# Calculated outward shift of the neighbours and gap between filled and empty levels of point defects in crystals that contain titanium

For 16 point defects in crystals that contain titanium, the outward shift of the neighbours and gap between filled and empty levels were calculated with PBE using the unnamed plane-wave code, and the results are collected in the table below.

| crystal | crystal structure | defect | mean outward shift of neighbours (Å) | gap between filled and empty levels (eV) |
|---|---|---|---|---|
| ZrTiPb2O6 | Pmm2 | O vacancy (next to 2 Zr), cell of 29 atoms | 0.03 | 0.87 |
| TiSi2C3 | I-4m2 | C-on-Si antisite, cell of 54 atoms | -0.24 | 0.79 |
| SrTiO3 | I4/mcm | Sr vacancy, cell of 39 atoms | 0.07 | 0.00 |
| Mg2ZrTiS6 | R3 | Mg vacancy (site 2 of 2), cell of 39 atoms | 0.07 | 0.00 |
| Zr2HfTiSi4O16 | C2 | O vacancy (site 3 of 8), cell of 23 atoms | -0.21 | 1.04 |
| MgTi2GeO6 | R3 | O vacancy (3-fold site), cell of 39 atoms | 0.13 | 0.54 |
| ZrTi2Pb3O9 | Cmm2 | Zr-on-Ti antisite, cell of 30 atoms | 0.14 | 2.37 |
| TiSi2O6 | C2 | Si-on-Ti antisite, cell of 36 atoms | -0.18 | 4.12 |
| TiO2 | C222_1 | Ti vacancy, cell of 35 atoms | -0.15 | 0.08 |
| Zr2HfTiO8 | Pm | O vacancy (site 5 of 8), cell of 23 atoms | -0.02 | 0.70 |
| ZrHfTi2O8 | Pmm2 | Hf-on-Ti antisite (site 2 of 2), cell of 24 atoms | 0.09 | 2.18 |
| ZrTiN2O | Cc | N vacancy (site 1 of 2), cell of 29 atoms | 0.12 | 0.00 |
| TiPtSi | Pnma | Ti vacancy, cell of 23 atoms | -0.02 | 0.00 |
| Ba2TiPbO6 | P4mm | O vacancy (6-fold site), cell of 39 atoms | -0.12 | 1.08 |
| HfTiO4 | C2/m | Hf vacancy, cell of 35 atoms | 0.28 | 0.32 |
| TiCoSb | half-Heusler | Ti vacancy, cell of 23 atoms | 0.02 | 0.00 |

No clear trend links the gap between filled and empty levels to the outward shift of the neighbours across this set. The 4 crystals that contain silicon have a mean outward shift of the neighbours of -0.16 Å, compared with 0.06 Å for the rest.